## Density of states near the Fermi level and Fermi velocity of crystals of two elements

For 15 crystals of two elements, the table gives density of states near the Fermi level and Fermi velocity as calculated with PBEsol in Elk. All structures come from an earlier relaxation with PBE, a different method. Only the formula is needed for the mean atomic mass, so this column is not a calculated result.

| crystal | structure | mean atomic mass (u) | DOS within 0.2 eV of the Fermi level (states/eV per atom) | mean Fermi velocity (×10⁵ m/s) |
|---|---|---|---|---|
| MoP | WC type | 63.5 | 0.405 | 6.040 |
| YTe | WC type | 108.3 | 1.347 | 2.692 |
| LuBi | rock salt | 192.0 | 0.152 | 7.002 |
| SiGe2 | fluorite | 57.8 | 0.519 | 11.187 |
| VB | Cmcm | 30.9 | 0.307 | 3.887 |
| GeSn | I-4m2 | 95.7 | 0.455 | 12.116 |
| NaIn | Fd-3m | 68.9 | 0.265 | 7.347 |
| AlRh | WC type | 64.9 | 0.707 | 5.021 |
| IrTe2 | CdI2 type | 149.1 | 0.615 | 5.353 |
| AlNi | C2/m | 42.8 | 0.387 | 4.888 |
| NbW | Cmmm | 138.4 | 0.654 | 7.204 |
| ZnNi | P4/mmm | 62.0 | 0.316 | 6.938 |
| MgIn3 | I4/mmm | 92.2 | 0.436 | 12.153 |
| Si3Pb | P3m1 | 72.9 | 0.192 | 3.910 |
| AlRh | C2/m | 64.9 | 0.507 | 5.067 |

At the top of the range, MgIn3 reaches a Fermi velocity of 12.153 ×10⁵ m/s. At the bottom stands YTe with 2.692 ×10⁵ m/s. No clear link between the mean atomic mass and the Fermi velocity can be seen here.